The table lists the density and volume per atom of 16 crystals of space group R-3, calculated with PBE in the unnamed plane-wave code. Mean atomic masses are taken from the chemical formula rather than from the calculations.

| crystal | mean atomic mass (u) | density (g/cm³) | volume per atom (Å³) |
|---|---|---|---|
| Be | 9.01 | 1.71 | 8.8 |
| B3Br | 28.08 | 2.84 | 16.4 |
| K | 39.10 | 0.81 | 80.4 |
| Sc | 44.96 | 2.80 | 26.6 |
| GaIn15O24 | 54.40 | 6.75 | 13.4 |
| AlCu6 | 58.32 | 7.88 | 12.3 |
| Ge | 72.63 | 5.58 | 21.6 |
| Lu6ReO12 | 75.16 | 9.53 | 13.1 |
| MgBe2I6 | 89.30 | 3.59 | 41.4 |
| MgSn6N | 93.82 | 6.20 | 25.1 |
| HfSn2Se6 | 98.86 | 5.31 | 30.9 |
| ZrHfSe3 | 101.33 | 7.13 | 23.6 |
| In6As | 109.12 | 6.63 | 27.3 |
| Nb2MoTe6 | 116.37 | 6.54 | 29.5 |
| Hf7N | 157.93 | 12.91 | 20.3 |
| Bi6O | 181.41 | 10.89 | 27.7 |

The density ranges from 0.81 g/cm³ for K to 12.91 g/cm³ for Hf7N. As a rule, though not always, a higher mean atomic mass comes with a higher density. HfSn2Se6 and GaIn15O24 run against this trend. The mean atomic mass of HfSn2Se6 is higher (98.86 u versus 54.40 u), while its density is lower (5.31 g/cm³ versus 6.75 g/cm³). The lower density of HfSn2Se6 compared with GaIn15O24, despite its heavier atoms, comes from its larger volume per atom, 30.9 Å³ against 13.4 Å³. As density is mean atomic mass over volume per atom, this accounts for the difference. Crystals that contain oxygen, of which there are 3, have a mean density of 9.06 g/cm³. The rest average 5.38 g/cm³.